Below are 11 crystals of space group Cmmm. For each, minimum direct gap and effective electron mass were computed with LAK in VASP. The structures were relaxed beforehand with r2SCAN.

| crystal | minimum direct gap (eV) | electron mass (mₑ) |
|---|---|---|
| ZrHf2SiO8 | 3.2 | 1.1 |
| Sr2I2O | 3.3 | 0.6 |
| Sr2Cl2O | 4.1 | 0.6 |
| Sr2OF2 | 3.3 | 0.5 |
| Ba3Zr2HfO9 | 4.2 | 0.5 |
| La2LuAl3O9 | 4.3 | 0.5 |
| Sr2Br2O | 4.0 | 0.5 |
| HfSiGe2O8 | 3.4 | 0.4 |
| ZrSn2Pb3O9 | 3.3 | 0.3 |
| Sc5InN6 | 1.1 | 0.3 |
| Ba3HfSn2O9 | 3.5 | 0.3 |

The largest minimum direct gap belongs to La2LuAl3O9 (4.3 eV), and the smallest minimum direct gap to Sc5InN6 (1.1 eV). The effective electron mass does not follow the minimum direct gap in any clear way.